Crystals of space group R3m: minimum direct gaps from calculation

Using Quantum ESPRESSO at the PBE level, the minimum direct gaps were worked out for 10 crystals of space group R3m, as the table shows. The atomic positions and cells came from an earlier relaxation with PBEsol. The mean atomic mass in the table was not a result of the calculations. It followed directly from the chemical formula.

```
crystal	minimum direct gap (eV)	mean atomic mass (u)
ScZnAlO4	2.577	28.76
ScAl2InN4	2.432	33.72
Al2AsP	2.203	39.96
ScZnInO4	1.939	41.31
YSc3InN5	1.292	40.86
Tl3SbS3	1.238	118.73
Y2Ni2BiSb	1.001	104.32
Cd5Te4S	0.347	110.45
Cd4HgTe5	0.269	128.82
AlGa3Sb4	0.217	90.40
```

No crystal in the table exceeded the minimum direct gap of ScZnAlO4, which came to 2.577 eV, and none fell below the 0.217 eV of AlGa3Sb4. Broadly, the crystals with the larger minimum direct gaps were those with the lower mean atomic masses.

The tendency did not hold for Tl3SbS3 and AlGa3Sb4. Although Tl3SbS3 had the larger minimum direct gap, 1.238 eV against 0.217 eV, its mean atomic mass was higher (118.73 u against 90.40 u). The mean minimum direct gap was 2.060 eV for the 4 crystals that contain scandium and 0.879 eV for the remainder.